Formation energy, lattice parameter b, lattice parameter c and mean nearest-neighbour distance for a set of crystals of space group Pm that contain bromine

The table lists the formation energy, lattice parameter b, lattice parameter c and mean nearest-neighbour distance of 7 crystals of space group Pm that contain bromine, calculated with PET-MAD-S 1.6+D3(BJ) in UPET.

| crystal | formation energy (eV/atom) | b (Å) | c (Å) | mean nearest-neighbour distance (Å) |
|---|---|---|---|---|
| NbAlAs2Br2 | -0.581 | 3.574 | 6.7564 | 2.50 |
| TaGaAs2Br2 | -0.497 | 3.593 | 6.5797 | 2.56 |
| Bi4S4BrCl3 | -0.860 | 4.025 | 9.7658 | 2.71 |
| Bi4S4Br3Cl | -0.821 | 4.056 | 9.8058 | 2.73 |
| La2BrCl5 | -2.815 | 4.396 | 7.5659 | 2.95 |
| LaBrCl2 | -2.759 | 4.421 | 7.6019 | 2.97 |
| La2Br5Cl | -2.584 | 4.516 | 7.8121 | 3.05 |

Every crystal holds the same place whether sorted by mean nearest-neighbour distance or by lattice parameter b.